### Exercise on point defects in crystals that contain platinum: distance to the site's neighbours and substitution energy

Using VASP 6.6.1 at the PBEsol level, we computed the distance to the site's neighbours and substitution energy of 13 point defects in crystals that contain platinum. The table collects these results.

| crystal | crystal structure | defect | mean distance to neighbours (Å) | substitution energy (eV) |
|---|---|---|---|---|
| PtIrMo6 | Pm-3 | Au-doped, cell of 32 atoms | 2.789 | 0.8 |
| PdPtSi | I-4m2 | Ni-doped, +3% biaxial strain in the (001) plane, cell of 24 atoms | 2.670 | 0.9 |
| FeNi6Pt | Fm-3m | Au-doped, cell of 32 atoms | 2.535 | 0.7 |
| CdPt3 | Cu3Au type | Pb-doped, cell of 32 atoms | 2.848 | 0.4 |
| Ti3PtSi4 | Pm | Sc-doped, cell of 32 atoms | 2.652 | 0.0 |
| Mg3AlPt2 | Fd-3m | Au-doped, cell of 24 atoms | 2.844 | 0.9 |
| MnPt | P4/mmm | Fe-doped, cell of 32 atoms | 2.710 | 0.3 |
| PtS | P4_2/mmc | Ag-doped, cell of 32 atoms | 2.418 | 1.2 |
| GaInPt | half-Heusler | Pd-doped, cell of 24 atoms | 2.666 | 0.3 |
| GdYPt2Bi2 | R3m | Sr-doped, cell of 24 atoms | 3.011 | 1.1 |
| Al3NiPtRh | Amm2 | Au-doped, cell of 24 atoms | 2.660 | 0.7 |
| NiPt3Si4 | Pm | Ge-doped, cell of 32 atoms | 2.511 | 0.5 |
| ZrPtGe | half-Heusler | Lu-doped, cell of 24 atoms | 2.720 | 0.5 |

Of the crystals in the table, Ag-doped PtS has the highest substitution energy, 1.2 eV, and Sc-doped Ti3PtSi4 has the lowest, 0.0 eV. Sorting the crystals by substitution energy does not bring any order into the distance to the site's neighbours.